The following table gives calculated values of defect formation energy and maximum shift of a host atom for 8 carbon vacancies. All calculations used PET-OMAD-S and were run in UPET.

| crystal | crystal structure | defect | defect formation energy (eV) | max. shift of a host atom (Å) |
|---|---|---|---|---|
| MoSi3C4 | P3m1 | C vacancy (site 1 of 4), cell of 31 atoms | 0.58 | 0.169 |
| TiTaNbC3 | I4mm | C vacancy (next to 1 Nb, 1 Ta and 4 Ti), cell of 29 atoms | 0.70 | 0.147 |
| NbC | I4/mmm | C vacancy, +1.6% biaxial strain in the (001) plane, cell of 31 atoms | -1.30 | 0.135 |
| TiVC2 | R-3m | C vacancy, cell of 27 atoms | 0.24 | 0.131 |
| HfTaC2 | R-3m | C vacancy, cell of 27 atoms | 1.36 | 0.093 |
| SiC | P6_3mc | C vacancy (site 1 of 2), cell of 31 atoms | 3.45 | 0.077 |
| Hf8C5 | R-3m | C vacancy (site 1 of 3), cell of 25 atoms | 2.86 | 0.053 |
| TaNbCN | P3m1 | C vacancy (next to 6 Ta), cell of 31 atoms | 1.42 | 0.052 |

- Of all entries, the C vacancy in SiC has the highest defect formation energy (3.45 eV) and the C vacancy in NbC the lowest (-1.30 eV).
- Crystals with a higher defect formation energy tend to have a smaller maximum shift of a host atom.
- The trend does not hold for every pair. The C vacancy in MoSi3C4 has the higher defect formation energy (0.58 eV against -1.30 eV), yet its maximum shift of a host atom is larger than that of the C vacancy in NbC (0.169 Å against 0.135 Å).
- A further exception is the C vacancy in TiTaNbC3. Its defect formation energy is higher than that of the C vacancy in TiVC2 (0.70 eV against 0.24 eV), yet its maximum shift of a host atom is larger (0.147 Å against 0.131 Å).
- For the 3 entries that contain niobium, the defect formation energy averages 0.27 eV. For all other entries it averages 1.70 eV.

The defects carry no charge. Atoms added or removed are exchanged with the pure elements.